## Crystals of three elements: calculated band gap, density of states near the Fermi level, elastic constant C44 and Young's modulus

The values in the table were obtained from PBEsol calculations in VASP 6.6.1 and cover the band gap, density of states near the Fermi level, elastic constant C44 and Young's modulus of 7 crystals of three elements.

\begin{tabular}{lrrrr}
\hline
crystal & band gap (eV) & DOS within 0.2 eV of the Fermi level (states/eV per atom) & C44 (GPa) & Young's modulus (GPa) \\
\hline
Ta3Al2W3 (R32) & 0.00 & 0.8 & 122 & 263.7 \\
Zr2BC (P-3m1) & 0.00 & 0.4 & 177 & 285.1 \\
Y3Zn2Cu (P4/mmm) & 0.00 & 1.0 & 40 & 88.3 \\
Ti3Co4Pt (R-3m) & 0.00 & 0.7 & 59 & 182.9 \\
Li2InCd (F-43m) & 0.00 & 0.3 & 45 & 60.4 \\
NiCu2Ag (P4mm) & 0.00 & 0.5 & 94 & 125.5 \\
Nb6BiSb (Pm-3) & 0.00 & 0.5 & 68 & 214.1 \\
\hline
\end{tabular}

On the whole, the elastic constant C44 was higher where the Young's modulus was higher, although the tendency was not strict. Y3Zn2Cu did not follow this tendency. Its Young's modulus was higher than that of Li2InCd (88.3 GPa against 60.4 GPa), yet its elastic constant C44 was lower, at 40 GPa against 45 GPa. In this set, the Young's modulus was highest for Zr2BC, with 285.1 GPa, and lowest for Li2InCd, with 60.4 GPa.